Mean nearest-neighbour distance, energy above the bulk and layer spacing of sheets that contain lead

We calculated the mean nearest-neighbour distance, energy above the bulk and layer spacing of 11 sheets that contain lead. The method was PET-MAD-S 1.6+D3(BJ), and the program was UPET.

| crystal | form | mean nearest-neighbour distance (Å) | energy above the bulk (J/m²) | layer spacing (Å) |
|---|---|---|---|---|
| CdPb3O4 | 2 layers | 2.2836 | 0.443 | 8.92 |
| HgPbTe2 | 3 layers | 2.8886 | 0.269 | 8.51 |
| ZnPbTeSe | 4 layers | 2.6814 | 0.284 | 8.14 |
| ZnPbSe2 | 4 layers | 2.5757 | 0.289 | 8.08 |
| SiPbCS | 2 layers | 2.0271 | 0.288 | 8.00 |
| PbI2 | 4 layers | 3.2402 | 0.187 | 7.07 |
| SnPb3I8 | 2 layers | 3.2183 | 0.183 | 7.05 |
| MgPb3I8 | 2 layers | 3.1065 | 0.183 | 7.03 |
| SnPb3O4 | 2 layers | 2.1878 | 0.497 | 5.94 |
| TiPbCl6 | 2 layers | 2.4099 | 0.187 | 5.47 |
| SnPbO2 | 2 layers | 2.2507 | 0.404 | 4.92 |

Of all crystals here, PbI2 has the largest mean nearest-neighbour distance. Its value is 3.2402 Å. The smallest mean nearest-neighbour distance belongs to SiPbCS, with 2.0271 Å. As a rule, the mean nearest-neighbour distance is smaller where the energy above the bulk is higher. The rule does not always hold. Among the departures from this tendency is CdPb3O4. Its energy above the bulk of 0.443 J/m² exceeds the 0.288 J/m² of SiPbCS, whereas its mean nearest-neighbour distance (2.2836 Å) is larger than the 2.0271 Å found for SiPbCS. ZnPbTeSe and SiPbCS have nearly the same energy above the bulk: 0.284 J/m² and 0.288 J/m². Their mean nearest-neighbour distance differs clearly, 2.6814 Å against 2.0271 Å.